# Crystals of space group P3m1: calculated estimated Vickers hardness, density and basal-plane thermal expansion coefficient at 300 K

For this numerical experiment the estimated Vickers hardness, density and basal-plane thermal expansion coefficient at 300 K of 11 crystals of space group P3m1 were calculated with PET-OMAD-S, using UPET, and the results are collected in the following table.

```
crystal    estimated Vickers hardness (GPa)  density (g/cm³)  basal-plane thermal expansion coefficient at 300 K (×10⁻⁶/K)
AlIn2As3                               4.12            5.048                                                          7.28
Al2GaSb3                               4.20            4.677                                                          4.21
Al2SbAs                                4.44            4.016                                                          7.09
Al2GaSb2P                              4.49            4.279                                                          4.12
Al2GaAs3                               5.52            4.220                                                          3.95
AlGa2As3                               5.58            4.751                                                          5.20
Al4AsP3                                5.91            2.719                                                          1.97
Al2GaP3                                6.52            2.946                                                          2.80
InBP2                                  6.79            4.423                                                          4.72
GaInN2                                10.12            6.569                                                          5.37
Al2GaN3                               16.50            4.250                                                          3.34
```

On the whole, the density is higher where the basal-plane thermal expansion coefficient at 300 K is larger, even if not every pair of crystals follows this pattern. One pair that departs from this trend is Al2SbAs and Al2GaSb3. Although the basal-plane thermal expansion coefficient at 300 K of Al2SbAs is larger (7.09 ×10⁻⁶/K compared with 4.21 ×10⁻⁶/K), its density of 4.016 g/cm³ is lower than the 4.677 g/cm³ found for Al2GaSb3.